### Table: densities of crystals that contain tin

For 11 crystals that contain tin, we calculated the densities with r2SCAN, using GPAW. The results are collected in the following table. The column with the mean atomic mass needs no calculation, since the formula alone determines it.

| crystal | structure | density (g/cm³) | mean atomic mass (u) |
|---|---|---|---|
| Cd3SnS4 | Pm-3m | 5.75 | 73 |
| GeSn3 | Cc | 6.14 | 107 |
| PtSn | NiAs type | 12.82 | 157 |
| Zn2Cu4GeSnSe8 | C2 | 5.58 | 76 |
| Ge4Sn3C | R3m | 5.77 | 82 |
| SnTe2 | Fd-3m | 6.17 | 125 |
| SiSn5 | P3m1 | 5.31 | 104 |
| Sn2TeSe | P4/mmm | 6.19 | 111 |
| SiGe3Sn2 | P3m1 | 5.11 | 81 |
| Ag5AuSn6 | P-3m1 | 8.69 | 121 |
| In3Cu2Sn | Amm2 | 7.88 | 98 |

On the whole, a higher mean atomic mass tends to come with a higher density. An exception: GeSn3 has a mean atomic mass of 107 u and In3Cu2Sn one of 98 u, so the mean atomic mass of GeSn3 is higher. Even so, the density of GeSn3 (6.14 g/cm³) is lower than that of In3Cu2Sn (7.88 g/cm³). For GeSn3 the atoms are heavier than for In3Cu2Sn, yet the density is lower. The volume per atom explains this: 29.00 Å³ for GeSn3 against 20.74 Å³ for In3Cu2Sn. Density is mass over volume per atom, so the larger volume wins. Looking at the density column, the values range from 5.11 g/cm³ for SiGe3Sn2 up to 12.82 g/cm³ for PtSn.